# Crystals that contain nickel and their calculated maximum atomic spin moments

In the table below are the maximum atomic spin moments of 13 crystals that contain nickel. These values were not taken from elsewhere but calculated by us with PW91 in SIESTA 5.4.2. Before these calculations, the crystal structures had been relaxed with PBEsol. Unlike the other columns, the mean atomic mass was not calculated but taken from the formula of each crystal.

```
crystal	structure	mean atomic mass (u)	max. spin moment of an atom (μB)
NiAg	P4/mmm	83	0.325
LaNi5	P6/mmm	72	0.334
Na2CoNiO4	P-3m1	28	0.790
BaNi2Sb2O8	R-3	48	1.485
Ti2CdNiO6	R3	36	1.531
MgNiO2	R-3m	29	1.547
MgNi2O3	P-3m1	32	1.580
Co3Ni3Pt2	P-4m2	93	1.790
Co2Ni2PdPt	P3m1	89	1.825
MnCoNi2B2	Fmm2	42	2.004
FeNi3	R-3m	58	2.561
FeNi3	Cmmm	58	2.685
Fe3Co3Ni4Pd2	Cm	66	2.707
```

Knowing the maximum atomic spin moment of a crystal in this table tells us little about its mean atomic mass. Among these crystals, Fe3Co3Ni4Pd2 has the largest maximum atomic spin moment, at 2.707 μB, while NiAg has the smallest, at 0.325 μB. The 3 crystals that contain iron have a mean maximum atomic spin moment of 2.651 μB, against 1.321 μB for the remaining ones.